This table contains density, elastic constant C44 and shear modulus of 8 crystals of four elements, computed at the SevenNet-l3i5 level with SevenNet 0.13.0.

\begin{tabular}{lrrr}
\hline
crystal & density (g/cm³) & C44 (GPa) & shear modulus (GPa) \\
\hline
Mg6WTeO12 (R-3) & 4.7 & 68.27 & 58 \\
MgCd3Se2S2 (R3m) & 4.4 & 13.95 & 16 \\
AlIn2Cu3O6 (P-3m1) & 5.9 & 25.42 & 41 \\
LuAl2GaO6 (R3) & 6.4 & 79.74 & 86 \\
Cr2WMoN4 (P3m1) & 9.8 & 46.66 & 95 \\
Al2GaInO6 (P-3m1) & 5.3 & 109.93 & 86 \\
ZrTi2Cr2N5 (R3m) & 6.1 & 104.05 & 93 \\
TaNbCrC3 (I4mm) & 9.4 & 100.63 & 151 \\
\hline
\end{tabular}

In general, the shear modulus is higher where the density is higher. An exception is seen for AlIn2Cu3O6 and Mg6WTeO12: AlIn2Cu3O6 has the higher density of the two (5.9 g/cm³ against 4.7 g/cm³), yet its shear modulus is lower (41 GPa against 58 GPa). The shear modulus is highest for TaNbCrC3 and lowest for MgCd3Se2S2, with values of 151 GPa and 16 GPa respectively. Among the listed crystals, 3 contain chromium. Their mean shear modulus is 113 GPa, compared with 57 GPa for the rest. Whether all of these crystals can be made is not shown by calculations of this kind, and some exist only on paper.